Elastic constant C11, Young's modulus and density for elemental crystals

The table below covers 17 elemental crystals. For each one it gives the elastic constant C11, Young's modulus and density as I computed them with MEAM in LAMMPS.

```
crystal        C11 (GPa)  Young's modulus (GPa)  density (g/cm³)
Pt (fcc)          358.62                  184.6             21.6
Pd (P6_3/mmc)     276.99                  142.6             12.0
Pd (Fd-3m)        259.03                  215.8             11.0
Cu (fcc)          176.38                  137.9              8.9
Co (hcp)          323.00                  221.3              8.9
Co (fcc)          279.32                  230.2              8.8
Co (bcc)          240.71                  209.6              8.8
Zr (P6/mmm)       154.70                   72.1              6.5
C (diamond)       641.58                  717.5              3.5
C (P6_3/mmc)      895.06                  732.1              3.5
Al (fcc)          114.58                   78.5              2.7
Si (diamond)      163.49                  159.9              2.3
Si (P6_3/mmc)     193.86                  202.6              2.3
Mg (hcp)           63.09                   48.5              1.7
Mg (R-3m)          63.50                   48.1              1.7
Mg (fcc)           52.04                   47.1              1.7
Li (fcc)           16.25                   14.8              0.5
```

I get the highest Young's modulus for C (P6_3/mmc), 732.1 GPa, and the lowest Young's modulus for Li, 14.8 GPa. I see a tendency for a higher Young's modulus to come with a higher elastic constant C11, with a few entries that don't follow it. It doesn't hold for every pair. For Pd (Fd-3m) I get a Young's modulus of 215.8 GPa and an elastic constant C11 of 259.03 GPa, for Pt a Young's modulus of 184.6 GPa and an elastic constant C11 of 358.62 GPa, so Pd (Fd-3m) has the higher Young's modulus but its elastic constant C11 is lower.